Volume per atom and Young's modulus for a set of crystals of three elements

The table below lists the volume per atom and Young's modulus of 13 crystals of three elements, calculated with PET-OMAD-S in UPET 0.3.1. Mean atomic mass in the table comes from the chemical formula, not from the calculations.

```
crystal,structure,volume per atom (Å³),mean atomic mass (u),Young's modulus (GPa)
Hf3CN,R3m,14.1,112.30,258.5
Hg5TeSe4,Imm2,29.9,144.64,36.1
Li2TlCd,F-43m,19.1,82.67,42.8
ZnHgPd6,P-6m2,15.0,113.06,108.4
InAuSn2,P4mm,23.3,137.30,17.5
ZrHfSi2,P2_1/c,17.0,81.47,219.8
Pt8SiGe3,P4/mmm,16.1,150.55,151.2
K4PBr,R-3m,39.5,44.54,16.8
V2Si3Ge,Amm2,12.9,43.13,291.9
NbSi4C5,P3m1,11.1,26.53,173.5
Zr3SnC4,P-43m,16.1,55.05,108.8
Ca4Bi2O,I4/mmm,25.7,84.90,74.8
AlGaCu6,Pmm2,12.0,59.75,130.2
```

By and large, Young's modulus decreases as volume per atom increases across these crystals. Against the tendency, ZrHfSi2 shows a larger volume per atom than ZnHgPd6 (17.0 Å³ vs. 15.0 Å³), while its Young's modulus is higher (219.8 GPa vs. 108.4 GPa).